## Computed density of states near the Fermi level and formation energy for crystals of space group Pmm2 that contain boron

We calculated the density of states near the Fermi level and formation energy of 6 crystals of space group Pmm2 that contain boron. The method was PBE. The calculations ran in Quantum ESPRESSO 7.5. The mean atomic mass was not calculated. It is taken from the formula.

```
crystal    mean atomic mass (u)  DOS within 0.2 eV of the Fermi level (states/eV per atom)  formation energy (eV/atom)
FeCoNi2B4                    34                                                        0.5                     -0.2934
In2B2AsN3                    46                                                        0.2                      0.1263
GaBSbP                       58                                                        0.4                      0.1136
InBSbP                       70                                                        0.5                      0.1708
InBSbAs                      81                                                        0.5                      0.2898
InBBiP                       91                                                        0.5                      0.2140
```

The formation energy and the mean atomic mass tend to rise together. There may be exceptions. Not every pair follows the trend. For In2B2AsN3, the formation energy is 0.1263 eV/atom and the mean atomic mass is 46 u. For GaBSbP, they are 0.1136 eV/atom and 58 u. So In2B2AsN3 has the higher formation energy but the lower mean atomic mass. Group the crystals by whether they contain antimony. There are 3 that do, with a mean formation energy of 0.1914 eV/atom. The others have a mean formation energy of 0.0156 eV/atom.